The table below lists the band gaps of 10 crystals that contain hafnium, as calculated with PBE0 in the unnamed code. All structures had first been relaxed with PBE, and the calculations were then done on them. The mean atomic mass follows from the formula of each crystal and is not among the calculated results.

```
crystal,band gap (eV),mean atomic mass (u)
HfPbO3 (cubic perovskite),4.17,86.7
Sr2HfTiO6 (Amm2),5.18,49.8
HfSn3O8 (Pm),4.49,55.2
ScHfTiCuO6 (R3),3.47,43.1
HfSi4C5 (P3m1),2.42,35.1
HfSnO4 (I4_1/amd),4.76,60.2
Hf5GeN8 (Pm),3.05,76.9
ZrHf2Pb3O9 (P-3m1),4.37,80.9
SrHf2PbO6 (I-42m),5.34,74.8
Zr3HfO8 (Pmm2),6.68,48.3
```

There is no obvious connection here between mean atomic mass and band gap. Looking down the column for band gap, we find the largest value for Zr3HfO8 (6.68 eV) and the smallest for HfSi4C5 (2.42 eV).